**Computed values of band gap and mean nearest-neighbour distance for crystals that contain strontium**

Calculations with WC in GPAW 26.7.0 yield the band gap and mean nearest-neighbour distance of 10 crystals that contain strontium, which the table collects. As a rule, WC underestimates band gaps relative to measurement.

```
crystal    structure  band gap (eV)  mean nearest-neighbour distance (Å)
Sr4SeS3        Pm-3m           2.26                               3.0191
SrMgSi        P4/nmm           0.00                               2.9564
SrAg2Se2       P-3m1           0.39                               2.7812
SrBrF         P4/nmm           5.05                               2.7286
SrSi2         P4_132           0.00                               2.6678
SrCu2Ge2      I4/mmm           0.00                               2.6153
SrNi2Ge2      I4/mmm           0.00                               2.5346
SrGaGeH         P3m1           0.42                               2.1337
Sr2TiSnO6      Fm-3m           3.18                               2.1269
Sr2ZnN2       I4/mmm           0.80                               2.1019
```

In this table, the mean nearest-neighbour distance and the band gap are not related in any clear way. A nearly equal mean nearest-neighbour distance, 2.1269 Å for Sr2TiSnO6 and 2.1019 Å for Sr2ZnN2, does not mean a similar band gap. The values are 3.18 eV and 0.80 eV.